For 17 crystals of space group P4/mmm, the elastic constant C44 and bulk modulus were calculated with r2SCAN. The calculations were run in VASP 6.6.1, and the results are collected in the table below.

```
crystal,C44 (GPa),bulk modulus (GPa)
Mg4GeSn,42.2,51.13
VIr,154.0,297.97
ZrHfCN,184.8,261.00
TaNbSi2,39.5,162.41
HfTaB2,107.6,219.46
LaSnPb2,29.2,54.42
Mg3BN3,27.8,126.55
Sc3InN4,155.2,205.13
K2PdCl4,8.2,15.46
HgPd,50.5,129.96
ZrAlC2,97.9,197.48
Sr6SiGeO2,40.0,52.09
RbMg4As2P,7.1,30.68
GeSnTe2,22.6,47.30
KMg4As2P,1.8,30.67
Ti2Pb2O5,43.0,114.56
MgAl,37.5,60.82
```

The elastic constant C44 ranges from 1.8 GPa for KMg4As2P to 184.8 GPa for ZrHfCN. The table shows a tendency for the bulk modulus to grow as the elastic constant C44 grows. The tendency does not hold for Mg4GeSn and Mg3BN3. Of the two, Mg4GeSn has the higher elastic constant C44, at 42.2 GPa compared with 27.8 GPa. Its bulk modulus, however, is lower: 51.13 GPa compared with 126.55 GPa. A mean elastic constant C44 of 122.6 GPa is found for the 3 crystals that contain nitrogen. The rest of the table gives a mean of 48.6 GPa.